**Table of density of states near the Fermi level, change in volume per atom and distance to the site's neighbours for point defects in crystals that contain boron**

VASP 6.6.1 calculations at the r2SCAN level gave the density of states near the Fermi level, change in volume per atom and distance to the site's neighbours of the 11 point defects in crystals that contain boron listed here.

| crystal | crystal structure | defect | DOS within 0.4 eV of the Fermi level (states/eV per atom) | change in volume (%) | mean distance to neighbours (Å) |
|---|---|---|---|---|---|
| YRu3B2 | P6/mmm | 8.33% P | 0.586 | 1.6 | 2.280 |
| Nb5Ge3B | P6_3/mcm | 16.7% Sb | 0.501 | 2.5 | 2.967 |
| MoB2 | P6/mmm | O-doped, cell of 24 atoms | 0.436 | 2.0 | 1.782 |
| TaB2 | P6/mmm | 12.5% Nb | 0.299 | 0.1 | 2.440 |
| ReB2 | P6_3/mmc | 25% Mo | 0.257 | 1.0 | 2.307 |
| InB3P4 | P-4m2 | 12.5% Se | 0.193 | 2.5 | 2.184 |
| ZrB2 | P6/mmm | O-doped, cell of 24 atoms | 0.163 | 1.9 | 2.036 |
| HfB2 | P6/mmm | 25% Mg | 0.136 | -0.6 | 2.504 |
| AlB2 | P6/mmm | P-doped, cell of 72 atoms | 0.130 | 2.5 | 1.854 |
| YB6 | Pm-3m | Ga-doped, cell of 28 atoms | 0.123 | 6.3 | 2.004 |
| LaB6 | Pm-3m | Sr-doped, cell of 28 atoms | 0.114 | 0.4 | 3.059 |

Across these entries, change in volume per atom and density of states near the Fermi level vary without a clear connection. The density of states near the Fermi level ranges from 0.114 states/eV per atom for Sr-doped LaB6 to 0.586 states/eV per atom for YRu3B2 with 8.33% P.